**Calculated minimum optical phonon frequency, mean nearest-neighbour distance, minimum direct gap and maximum zone-centre phonon frequency without LO shift of crystals of space group I-4m2**

This table summarizes minimum optical phonon frequency, mean nearest-neighbour distance, minimum direct gap and maximum zone-centre phonon frequency without LO shift of 9 crystals of space group I-4m2, as computed at the PBEsol level with Quantum ESPRESSO.

```json
[
  {"crystal": "Si2C3", "min. optical phonon at Γ (cm⁻¹)": 223.38, "mean nearest-neighbour distance (Å)": 1.81, "minimum direct gap (eV)": 1.440, "max. phonon at Γ, no LO shift (cm⁻¹)": 1011},
  {"crystal": "ZrTiO4", "min. optical phonon at Γ (cm⁻¹)": -141.85, "mean nearest-neighbour distance (Å)": 1.98, "minimum direct gap (eV)": 2.543, "max. phonon at Γ, no LO shift (cm⁻¹)": 656},
  {"crystal": "Sc2AlInN4", "min. optical phonon at Γ (cm⁻¹)": -103.75, "mean nearest-neighbour distance (Å)": 2.13, "minimum direct gap (eV)": 1.536, "max. phonon at Γ, no LO shift (cm⁻¹)": 605},
  {"crystal": "Ga3P2N", "min. optical phonon at Γ (cm⁻¹)": 88.97, "mean nearest-neighbour distance (Å)": 2.19, "minimum direct gap (eV)": 0.227, "max. phonon at Γ, no LO shift (cm⁻¹)": 480},
  {"crystal": "Zn2CdSeS2", "min. optical phonon at Γ (cm⁻¹)": 59.95, "mean nearest-neighbour distance (Å)": 2.39, "minimum direct gap (eV)": 1.238, "max. phonon at Γ, no LO shift (cm⁻¹)": 307},
  {"crystal": "Al2GaSbAs2", "min. optical phonon at Γ (cm⁻¹)": 63.84, "mean nearest-neighbour distance (Å)": 2.50, "minimum direct gap (eV)": 0.910, "max. phonon at Γ, no LO shift (cm⁻¹)": 366},
  {"crystal": "AlIn2As3", "min. optical phonon at Γ (cm⁻¹)": 48.94, "mean nearest-neighbour distance (Å)": 2.55, "minimum direct gap (eV)": 0.246, "max. phonon at Γ, no LO shift (cm⁻¹)": 343},
  {"crystal": "In3AsP2", "min. optical phonon at Γ (cm⁻¹)": 52.75, "mean nearest-neighbour distance (Å)": 2.56, "minimum direct gap (eV)": 0.205, "max. phonon at Γ, no LO shift (cm⁻¹)": 315},
  {"crystal": "SrLiGaP2", "min. optical phonon at Γ (cm⁻¹)": 82.72, "mean nearest-neighbour distance (Å)": 2.60, "minimum direct gap (eV)": 0.799, "max. phonon at Γ, no LO shift (cm⁻¹)": 440}
]
```

Where the mean nearest-neighbour distance is larger, the maximum zone-centre phonon frequency without LO shift is usually lower. Compared with Zn2CdSeS2, SrLiGaP2 has a larger mean nearest-neighbour distance (2.60 Å versus 2.39 Å) and yet a higher maximum zone-centre phonon frequency without LO shift (440 cm⁻¹ versus 307 cm⁻¹). We find the smallest mean nearest-neighbour distance for Si2C3, 1.81 Å, and the largest for SrLiGaP2, 2.60 Å.

Imaginary phonon frequencies appear in the table with a negative sign, and they mark the structure as not stable in this form.